# Results for surface energy and work function of films that contain silicon

For 10 films that contain silicon, the surface energy and work function were calculated with PBE in VASP, and the results are collected in the following table.

```
crystal         crystal structure    film  surface energy (J/m²)  work function (eV)
CoNiSi4(110)             I4_1/amd   7.6 Å                    1.5                4.96
SiC(11-20)                   R-3m   9.3 Å                    2.4                4.82
VCo2NiSi2(100)             Pmn2_1   5.4 Å                    2.3                4.72
V2CoRuSi2(100)             Pmn2_1   3.7 Å                    2.3                4.64
VCoSi(110)           half-Heusler  11.5 Å                    2.7                4.41
Si5GeC2(010)                   Cm   7.1 Å                    0.9                4.35
TiPtSi(001)                  Pnma   7.4 Å                    2.2                4.23
Mg6SiGe2(100)                Immm   6.8 Å                    0.8                4.10
Zr2SiPb(100)               Pmn2_1   8.0 Å                    1.3                3.79
BaSi(001)                    Cmcm   6.2 Å                    0.6                2.65
```

Crystals with a larger work function tend to have a higher surface energy as well. An exception is provided by CoNiSi4(110) and VCoSi(110). The work function is larger for CoNiSi4(110), at 4.96 eV compared with 4.41 eV, yet the surface energy of CoNiSi4(110) is lower, at 1.5 J/m² compared with 2.7 J/m². The largest work function in the table is found for CoNiSi4(110) (4.96 eV), and the smallest work function for BaSi(001) (2.65 eV).